Outward shift of the neighbours, maximum shift of a host atom and defect formation energy for a set of point defects in crystals that contain carbon

I run MACE-MPA-0 calculations in MACE for 10 point defects in crystals that contain carbon, and the table shows the resulting outward shift of the neighbours, maximum shift of a host atom and defect formation energy.

| crystal | crystal structure | defect | mean outward shift of neighbours (Å) | max. shift of a host atom (Å) | defect formation energy (eV) |
|---|---|---|---|---|---|
| TiSi4C5 | Cm | Si vacancy (site 4 of 4), cell of 29 atoms | 0.374 | 0.39 | 5.9 |
| B4C | R-3m | B vacancy (next to 6 B), cell of 29 atoms | 0.056 | 0.20 | 3.1 |
| Hf6Al2CN | C2/m | Hf vacancy (next to 1 C and 1 N), cell of 29 atoms | 0.051 | 0.19 | 3.4 |
| Zr3Hf3CN5 | Cm | Hf vacancy (site 1 of 3), cell of 35 atoms | 0.128 | 0.15 | 4.3 |
| Ti2CN | P4/mmm | C vacancy, cell of 31 atoms | 0.097 | 0.11 | 1.0 |
| Hf2Ta3C5 | R-3m | Ta-on-Hf antisite, cell of 30 atoms | -0.034 | 0.03 | 0.9 |
| TaVC | P3m1 | V-on-Ta antisite, cell of 27 atoms | -0.033 | 0.03 | 0.6 |
| Zr4CN3 | R-3m | N-on-C antisite, cell of 32 atoms | 0.008 | 0.03 | -1.7 |
| Nb2Mo2CN3 | P3m1 | C-on-N antisite (site 2 of 3), cell of 32 atoms | -0.023 | 0.03 | 0.5 |
| TiNbC2 | R-3m | Nb-on-Ti antisite, cell of 28 atoms | 0.027 | 0.03 | 0.7 |

Crystals with a larger maximum shift of a host atom mostly have a higher defect formation energy as well, though not without exception. Compare the B vacancy in B4C with the Hf vacancy in Zr3Hf3CN5. The maximum shift of a host atom is 0.20 Å for the B vacancy in B4C and 0.15 Å for the Hf vacancy in Zr3Hf3CN5. The defect formation energy is 3.1 eV and 4.3 eV. So the B vacancy in B4C has the larger maximum shift of a host atom and yet the lower defect formation energy.